**Crystals that contain sulfur compared by effective hole mass and effective electron mass**

The effective hole mass and effective electron mass shown here were calculated for 6 crystals that contain sulfur with GPAW 26.7.0 at the RPBE+D3 level. The geometries come from a prior relaxation with PBE+D3(BJ). Mean atomic mass follows from the formula alone and is not a result of the calculations.

```
crystal      structure  mean atomic mass (u)  hole mass (mₑ)  electron mass (mₑ)
In4Se3S         Pmn2_1                    91            0.19               0.105
In2SeS             R3m                    85            0.24               0.123
Ga4In4Se5S3       P3m1                    77            0.28               0.136
Ga8Se5S3          P3m1                    66            0.31               0.164
Ga8SeS7           P3m1                    54            0.41               0.610
Al8Se5S3          P3m1                    44            0.52               0.797
```

Ranking the crystals by mean atomic mass reproduces their ranking by effective hole mass exactly, only reversed. A mean effective hole mass of 0.24 mₑ holds for the 3 crystals that contain indium. The rest average 0.41 mₑ. Al8Se5S3 has the largest effective hole mass in the table (0.52 mₑ), and In4Se3S has the smallest effective hole mass (0.19 mₑ).